Density, lattice parameter c and mean nearest-neighbour distance of crystals of space group C2/m

For 6 crystals of space group C2/m we calculated the density, lattice parameter c and mean nearest-neighbour distance with PBEsol+U, using VASP, and the results are collected in the following table. Unlike the other columns, the mean atomic mass is not calculated here but taken from the formula.

\begin{tabular}{lrrrr}
\hline
crystal & density (g/cm³) & mean atomic mass (u) & c (Å) & mean nearest-neighbour distance (Å) \\
\hline
TiIr3O8 & 9.731 & 62.71 & 4.54 & 1.97 \\
MgTa2O6 & 7.209 & 53.58 & 6.67 & 1.89 \\
MgNb2O6 & 4.599 & 34.01 & 6.67 & 1.87 \\
MgAs2O6 & 4.006 & 30.02 & 6.34 & 1.74 \\
LiCuO2 & 4.741 & 25.62 & 5.55 & 1.88 \\
MgV2O6 & 3.115 & 24.69 & 6.97 & 1.75 \\
\hline
\end{tabular}

On the whole, the density goes up with the mean nearest-neighbour distance: where the mean nearest-neighbour distance is larger, the density tends to be higher too. Not every pair fits. MgV2O6 has a mean nearest-neighbour distance of 1.75 Å and MgAs2O6 one of 1.74 Å, so the mean nearest-neighbour distance of MgV2O6 is larger, but the density of MgV2O6 is lower: 3.115 g/cm³, compared with 4.006 g/cm³ for MgAs2O6.